Calculated ionisation energy, minimum direct gap and electron affinity of sheets that contain sulfur

This table holds calculated ionisation energy, minimum direct gap and electron affinity for 6 sheets that contain sulfur. The calculations used rSCAN as implemented in VASP. All structures had been relaxed with r2SCAN+D3(BJ) prior to the calculations.

| crystal | form | ionisation energy (eV) | minimum direct gap (eV) | electron affinity (eV) |
|---|---|---|---|---|
| SnS2 | 2 layers | 7.12 | 2.07 | 5.3 |
| Hf2SnS6 | single layer | 6.96 | 2.00 | 5.5 |
| W2SeS3 | 2 layers | 5.12 | 1.82 | 3.7 |
| Hf3Se5S | 2 layers | 6.04 | 1.67 | 5.1 |
| HfSeS | 3 layers | 6.20 | 1.13 | 5.1 |
| Hf2TiS6 | 2 layers | 6.54 | 0.84 | 5.7 |

For Hf2TiS6 the electron affinity is 5.7 eV, the largest electron affinity listed. For W2SeS3 it is 3.7 eV, the smallest electron affinity listed. Where the ionisation energy is higher, the electron affinity is usually larger too. One case against the trend: for SnS2 the ionisation energy is 7.12 eV and the electron affinity is 5.3 eV, for Hf2TiS6 the ionisation energy is 6.54 eV and the electron affinity is 5.7 eV. The higher ionisation energy here comes with the smaller electron affinity. Mean electron affinity: 4.6 eV for the 3 crystals that contain selenium, 5.5 eV for the rest.